Crystals of space group P31m compared by lattice parameter c, formation energy and band gap

Each row gives one of 6 crystals of space group P31m. The columns hold the lattice parameter c, formation energy and band gap, as calculated with PBEsol in the unnamed code.

| crystal | c (Å) | formation energy (eV/atom) | band gap (eV) |
|---|---|---|---|
| MgCd5O6 | 5.608 | −1.2846 | 0.174 |
| ZnCd5O6 | 5.608 | −1.0851 | 0.000 |
| Cd5NiO6 | 5.578 | −0.9008 | 0.000 |
| Cd5CuO6 | 5.589 | −0.8714 | 0.000 |
| Zn6SeS5 | 6.260 | −0.7974 | 1.972 |
| Zn6Se5S | 6.478 | −0.6893 | 1.392 |

The lattice parameter c ranges from 5.578 Å for Cd5NiO6 to 6.478 Å for Zn6Se5S. Sorting by lattice parameter c roughly sorts by band gap in the same direction. The match is not exact. Zn6Se5S and Zn6SeS5 do not fit the tendency. The lattice parameter c is 6.478 Å for Zn6Se5S and 6.260 Å for Zn6SeS5. The band gap is 1.392 eV for Zn6Se5S and 1.972 eV for Zn6SeS5, so the band gap of Zn6Se5S is smaller. Split the table into the 3 crystals that contain zinc and the rest. The mean lattice parameter c is 6.115 Å for the first group and 5.592 Å for the second.

As a rule, PBEsol underestimates band gaps compared with measurement.